Band gap and maximum atomic spin moment computed for crystals of space group Cm

Here are 6 crystals of space group Cm with their band gap and maximum atomic spin moment. The values were calculated with PBEsol, using SIESTA 5.4.2. The mean atomic mass is not a result of the calculations. It follows directly from the formula.

```
crystal,band gap (eV),max. spin moment of an atom (μB),mean atomic mass (u)
Fe2NiPdB2,0.00,2.4,49.7
Cr5Te3S5,0.00,3.1,61.8
Ta2MnFeO8,0.00,3.9,50.1
Mn2CuSbSe4,0.31,4.1,76.4
MnZnCd2Te4,0.79,4.4,106.9
MnCdS2,0.68,4.6,57.9
```

As a rough guide, the crystals whose maximum atomic spin moment is larger are mostly also the ones whose band gap is larger. The tendency does not hold for MnCdS2 and MnZnCd2Te4. Although MnCdS2 has a larger maximum atomic spin moment (4.6 μB against 4.4 μB), its band gap (0.68 eV) is smaller than that of MnZnCd2Te4 (0.79 eV).

Band gaps calculated with PBEsol are usually smaller than measured ones. Whether all of these crystals can be made is not something these calculations show. Some of them exist only on paper.